This covers 9 crystals that contain indium. For each one the table gives formation energy and density, calculated with MACE-MPA-0 in MACE 0.3.16.

| crystal | structure | formation energy (eV/atom) | density (g/cm³) |
|---|---|---|---|
| La2InNi2 | P4/mbm | -0.460 | 7.428 |
| AlIn2BN4 | Pm | -0.325 | 5.813 |
| Sc2GaInCd2C4 | I-42m | 0.720 | 5.451 |
| ScAlGa3InN6 | Cm | -0.703 | 5.245 |
| Al2In3Sb5 | Imm2 | -0.137 | 5.007 |
| InSbS2O2 | Cmmm | -0.817 | 4.970 |
| Al2In2As3P | Fmm2 | -0.369 | 4.386 |
| Al2GaIn4P7 | R3m | -0.338 | 3.942 |
| Ca6InAg | P-6m2 | -0.154 | 2.952 |

I looked for a relation between formation energy and density. In this table there isn't a clear one. The highest density in the table belongs to La2InNi2 (7.428 g/cm³). The lowest belongs to Ca6InAg (2.952 g/cm³).